We have now calculated the change in volume per atom, distance to the site's neighbours and substitution energy for 14 aluminium-doped crystals, using MACE-MPA-0 in MACE, and the results are collected in the table.

```
crystal   crystal structure                      defect  change in volume (%)  mean distance to neighbours (Å)  substitution energy (eV)
AgBC4N4               P-43m  Al-doped, cell of 40 atoms                 4.977                           1.9410                      0.94
Si3N4                P6_3/m  Al-doped, cell of 28 atoms                 1.231                           1.8342                      0.88
SiC                    P3m1  Al-doped, cell of 40 atoms                 0.733                           1.9842                      0.63
CoNi3Si4                 Pm  Al-doped, cell of 32 atoms                 0.636                           2.4767                      0.12
MoSiGe                 I4mm  Al-doped, cell of 27 atoms                 0.561                           2.7029                      0.02
NbSi2                I4/mmm  Al-doped, cell of 27 atoms                 0.266                           2.7118                      0.24
CdZnS2                  R3m  Al-doped, cell of 32 atoms                 0.261                           2.3332                     -0.15
Ta3BeGa                Cmmm  Al-doped, cell of 30 atoms                 0.065                           2.6945                      0.18
ZnGeO3                  R3c  Al-doped, cell of 40 atoms                -0.092                           1.9139                     -3.63
Si3Ge3N8                 P3  Al-doped, cell of 28 atoms                -0.220                           1.8614                     -1.90
PdGe                   Pnma  Al-doped, cell of 32 atoms                -0.499                           2.6707                     -0.69
YZnGaO4                 R3m  Al-doped, cell of 28 atoms                -0.693                           1.8272                     -3.05
Ge3N4                 Fd-3m  Al-doped, cell of 28 atoms                -0.716                           1.9329                     -2.75
TiZn2O4              P4_122  Al-doped, cell of 28 atoms                -1.336                           1.8294                     -2.86
```

None of the other crystals reaches the substitution energy of Al-doped AgBC4N4, which is 0.94 eV, and none goes below that of Al-doped ZnGeO3, which is -3.63 eV. As a rough rule here, the higher the substitution energy, the larger the change in volume per atom.

A case that breaks the pattern is Al-doped Ge3N4 next to Al-doped ZnGeO3. Its substitution energy is higher, -2.75 eV compared with -3.63 eV, and still its change in volume per atom is smaller, -0.716 % compared with -0.092 %. Splitting the table, we find a mean substitution energy of -3.18 eV for the 3 crystals that contain oxygen and -0.23 eV for the others.

The defects are neutral, and their energies are for atoms exchanged with the pure elements.